**Calculated band gap, mean nearest-neighbour distance and ionisation energy of sheets that contain zinc**

All values in the table were calculated with PBE in VASP 6.6.1 and give the band gap, mean nearest-neighbour distance and ionisation energy of 13 sheets that contain zinc.

```json
[
  {"crystal": "MgZnCl4", "band gap (eV)": 4.5, "mean nearest-neighbour distance (Å)": 2.4992, "ionisation energy (eV)": 7.95},
  {"crystal": "MgZnCd2Cl8", "band gap (eV)": 4.1, "mean nearest-neighbour distance (Å)": 2.5475, "ionisation energy (eV)": 7.96},
  {"crystal": "ZnCdF4", "band gap (eV)": 3.9, "mean nearest-neighbour distance (Å)": 2.1156, "ionisation energy (eV)": 8.83},
  {"crystal": "Zn2Br3Cl", "band gap (eV)": 3.5, "mean nearest-neighbour distance (Å)": 2.5793, "ionisation energy (eV)": 7.07},
  {"crystal": "ZnCdBr4", "band gap (eV)": 3.3, "mean nearest-neighbour distance (Å)": 2.6901, "ionisation energy (eV)": 7.17},
  {"crystal": "ZnGeCl6", "band gap (eV)": 2.6, "mean nearest-neighbour distance (Å)": 2.3538, "ionisation energy (eV)": 7.75},
  {"crystal": "Zn3SiGe2Cl18", "band gap (eV)": 2.5, "mean nearest-neighbour distance (Å)": 2.3250, "ionisation energy (eV)": 7.65},
  {"crystal": "ZnSnI4", "band gap (eV)": 1.6, "mean nearest-neighbour distance (Å)": 2.9547, "ionisation energy (eV)": 5.61},
  {"crystal": "ZnGeBr6", "band gap (eV)": 1.5, "mean nearest-neighbour distance (Å)": 2.5404, "ionisation energy (eV)": 6.99},
  {"crystal": "MgZnO2", "band gap (eV)": 1.3, "mean nearest-neighbour distance (Å)": 2.0918, "ionisation energy (eV)": 4.78},
  {"crystal": "ZnTe", "band gap (eV)": 0.8, "mean nearest-neighbour distance (Å)": 2.7275, "ionisation energy (eV)": 5.19},
  {"crystal": "ZnO", "band gap (eV)": 0.7, "mean nearest-neighbour distance (Å)": 2.0198, "ionisation energy (eV)": 4.28},
  {"crystal": "ZnGeI6", "band gap (eV)": 0.4, "mean nearest-neighbour distance (Å)": 2.8012, "ionisation energy (eV)": 6.12}
]
```

No clear relation between ionisation energy and mean nearest-neighbour distance appears in these data. In the table, the largest mean nearest-neighbour distance belongs to ZnSnI4 (2.9547 Å) and the smallest mean nearest-neighbour distance to ZnO (2.0198 Å).